## Calculated volume per atom and formation energy of crystals of space group R-3m that contain phosphorus

With PBE in the unnamed code, the volume per atom and formation energy were calculated for 10 crystals of space group R-3m that contain phosphorus. The table collects the results. No calculation is needed for the mean atomic mass, which follows from the formula alone.

```
crystal    volume per atom (Å³)  formation energy (eV/atom)  mean atomic mass (u)
Cd6As3P                   26.31                      0.0751                    93
TaNb6P7                   16.29                     -0.6197                    68
La2PN                     22.84                     -1.3254                    81
TaNb4P5                   16.39                     -0.6033                    71
Al2AsP                    17.44                     -0.2786                    40
Sc5PN4                    12.69                     -1.7431                    31
Cs4PBr                    54.33                     -0.7329                   107
LaTaP2F2                  19.27                     -1.4112                    70
ScTaP2Cl2                 19.04                     -0.4766                    60
YTaP2Cl2                  21.95                     -0.5933                    67
```

At the top end of the volume per atom range stands Cs4PBr with 54.33 Å³. The bottom end is Sc5PN4 with 12.69 Å³. Across the table, a larger volume per atom is mostly found in crystals whose mean atomic mass is higher. For TaNb4P5 and YTaP2Cl2 the tendency is reversed: mean atomic mass 71 u against 67 u, volume per atom 16.39 Å³ against 21.95 Å³, so TaNb4P5 has the higher mean atomic mass but the smaller volume per atom.